We start from a table of 9 point defects in crystals that contain germanium. For each one it gives the defect formation energy and maximum shift of a host atom, as calculated with PET-OMat-S in UPET.

| crystal | crystal structure | defect | defect formation energy (eV) | max. shift of a host atom (Å) |
|---|---|---|---|---|
| PdPtGe | Pm | Pt-on-Pd antisite (site 3 of 3), cell of 27 atoms | 0.2 | 0.039 |
| Si5Ge2SnC4 | P3m1 | Si-on-Ge antisite (3-fold site), cell of 36 atoms | -0.3 | 0.044 |
| SiGe4Sn3 | P-43m | Cu interstitial, cell of 33 atoms | 1.1 | 0.111 |
| Ti2SiGe | Pmmm | Ti-on-Si antisite, −1.2% biaxial strain in the (100) plane, cell of 32 atoms | 0.4 | 0.191 |
| Ge2SiN4 | Pm | Ge vacancy (site 4 of 4), cell of 27 atoms | 8.7 | 0.228 |
| Si14GeSn | P-42m | Si vacancy (site 3 of 5), cell of 31 atoms | 2.9 | 0.413 |
| Si3Ge2C | Cm | Si vacancy (site 3 of 6), cell of 35 atoms | 1.3 | 0.419 |
| MgGeSeS | R3m | S vacancy, cell of 27 atoms | 2.7 | 0.478 |
| Si3Ge5 | R3m | Ge interstitial, cell of 33 atoms | 3.4 | 1.474 |

On the whole, a higher defect formation energy goes with a larger maximum shift of a host atom in this table. Not every pair follows this. Although the Ge vacancy in Ge2SiN4 has a higher defect formation energy than the S vacancy in MgGeSeS (8.7 eV against 2.7 eV), its maximum shift of a host atom is smaller (0.228 Å against 0.478 Å). In this set, no crystal has a defect formation energy above that of the Ge vacancy in Ge2SiN4 (8.7 eV), and none has one below that of the Si-on-Ge antisite in Si5Ge2SnC4 (-0.3 eV). All defects here are neutral. Their energies refer to atoms exchanged with the pure elements.